Table of crystals of space group P-42m: mean nearest-neighbour distance, density and minimum direct gap

Below, the mean nearest-neighbour distance, density and minimum direct gap of 8 crystals of space group P-42m are shown. These values were obtained from LDA calculations in CP2K 2026.2. The mean atomic mass was not calculated here. It is given by the chemical formula alone.

<table>
<tr><th>crystal</th><th>mean nearest-neighbour distance (Å)</th><th>mean atomic mass (u)</th><th>density (g/cm³)</th><th>minimum direct gap (eV)</th></tr>
<tr><td>Al2InBN4</td><td>1.76</td><td>29.45</td><td>4.888</td><td>2.3</td></tr>
<tr><td>ScAl2InN4</td><td>1.95</td><td>33.72</td><td>4.591</td><td>2.8</td></tr>
<tr><td>Al2GaInN4</td><td>1.93</td><td>36.82</td><td>5.276</td><td>2.1</td></tr>
<tr><td>YAl2InN4</td><td>1.98</td><td>39.21</td><td>5.015</td><td>2.0</td></tr>
<tr><td>B4SbAs2P</td><td>2.03</td><td>43.23</td><td>5.234</td><td>1.1</td></tr>
<tr><td>AlGa2InP4</td><td>2.37</td><td>50.64</td><td>4.005</td><td>1.4</td></tr>
<tr><td>Mg4Te2SeS</td><td>2.57</td><td>57.93</td><td>3.397</td><td>1.8</td></tr>
<tr><td>ZnAl2Te4</td><td>2.62</td><td>89.96</td><td>5.127</td><td>1.4</td></tr>
</table>

A tendency is seen between mean nearest-neighbour distance and mean atomic mass. Where the mean nearest-neighbour distance is larger, the mean atomic mass is mostly higher too. One exception is ScAl2InN4 compared with Al2GaInN4: ScAl2InN4 has the larger mean nearest-neighbour distance of the two (1.95 Å against 1.93 Å), yet its mean atomic mass is lower (33.72 u against 36.82 u). The mean nearest-neighbour distance ranges from 1.76 Å for Al2InBN4 to 2.62 Å for ZnAl2Te4.